The data set covers 9 crystals of space group Pm. For each of them the band gap, effective electron mass and effective hole mass were calculated in GPAW 26.7.0 with PBEsol, and the results are listed in the table. Structural relaxation was done in a separate, earlier step with r2SCAN, and the values here were computed on the resulting structures.

| crystal | band gap (eV) | electron mass (mₑ) | hole mass (mₑ) |
|---|---|---|---|
| ZnCd3Se4 | 0.550 | 0.059 | 0.18 |
| ZnCd3Te4 | 0.645 | 0.061 | 0.18 |
| Zn7HgTe7Se | 0.459 | 0.073 | 0.18 |
| AlIn3P4 | 1.060 | 0.097 | 0.22 |
| ZnCdSeS | 0.814 | 0.097 | 0.23 |
| ZnCd3S4 | 1.129 | 0.126 | 0.35 |
| Al4Sb2AsP | 0.392 | 0.128 | 0.21 |
| Zn4TeSeS2 | 0.635 | 0.130 | 0.27 |
| Si4GeSnN8 | 2.796 | 0.433 | 1.29 |

The band gap is largest for Si4GeSnN8, with 2.796 eV, and smallest for Al4Sb2AsP, with 0.392 eV. The effective hole masses and band gaps in the table broadly rise together, so that a crystal with a larger effective hole mass usually also has a larger band gap. Set against ZnCd3Se4, Al4Sb2AsP breaks the pattern: with 0.21 mₑ its effective hole mass is larger than the 0.18 mₑ of ZnCd3Se4, but with 0.392 eV its band gap is smaller than the 0.550 eV of ZnCd3Se4. In the series ZnCd3S4 1.129 eV, ZnCd3Se4 0.550 eV, ZnCd3Te4 0.645 eV, where only one element changes as it moves down its group, the band gap does not change in one direction throughout.